Elastic constant C12, elastic constant C11 and Debye temperature of crystals that contain tin

The table below gives the elastic constant C12, elastic constant C11 and Debye temperature for 6 crystals that contain tin. All numbers come from r2SCAN calculations run in the unnamed plane-wave code.

```
crystal,structure,C12 (GPa),C11 (GPa),elastic Debye temperature (K)
SnSiO4,P-42_1m,176.27,325,753.6
GeSnO4,P-42_1m,174.06,283,635.7
Sn3N4,P6_3/m,113.16,166,335.5
AgPdSn2,P-3m1,84.53,104,193.4
Si3Sn,P3m1,41.57,153,438.7
MgSn2Bi2,R-3m,26.01,77,181.8
```

The highest elastic constant C12 in the table belongs to SnSiO4 (176.27 GPa). The lowest elastic constant C12 belongs to MgSn2Bi2 (26.01 GPa). The elastic constant C12 and the elastic constant C11 seem to rise together. There may be exceptions to this. The trend does not hold for AgPdSn2 and Si3Sn. AgPdSn2 has an elastic constant C12 of 84.53 GPa, while Si3Sn has 41.57 GPa. However, AgPdSn2 has an elastic constant C11 of 104 GPa, which is lower than the 153 GPa of Si3Sn.